## Crystals that contain cobalt: basal-plane product of resistivity and mean free path and basal-plane Drude plasma energy

Collected below are 6 crystals that contain cobalt and their basal-plane product of resistivity and mean free path and basal-plane Drude plasma energy, each value the result of a PBEsol calculation in Quantum ESPRESSO.

```
crystal   structure  basal-plane product of resistivity and mean free path (×10⁻¹⁶ Ω m²)  basal-plane Drude plasma energy (eV)
Al3CoRh        P3m1                                                                 7.99                                  5.37
CoOs        WC type                                                                 5.22                                  7.20
Fe2CoNi      I4/mmm                                                                 5.61                                  6.32
CoIr           R-3m                                                                 4.04                                  8.25
Al3CoCu        P3m1                                                                12.93                                  5.13
CoRuSiGe       P4mm                                                                 9.43                                  5.02
```

By and large, the larger the basal-plane product of resistivity and mean free path, the lower the basal-plane Drude plasma energy. The tendency has exceptions, among them Al3CoCu and CoRuSiGe. Although the basal-plane product of resistivity and mean free path of Al3CoCu is larger, at 12.93 ×10⁻¹⁶ Ω m² against 9.43 ×10⁻¹⁶ Ω m², its basal-plane Drude plasma energy is higher: 5.13 eV against 5.02 eV. CoIr tops the list for basal-plane Drude plasma energy with 8.25 eV, while CoRuSiGe comes last with 5.02 eV.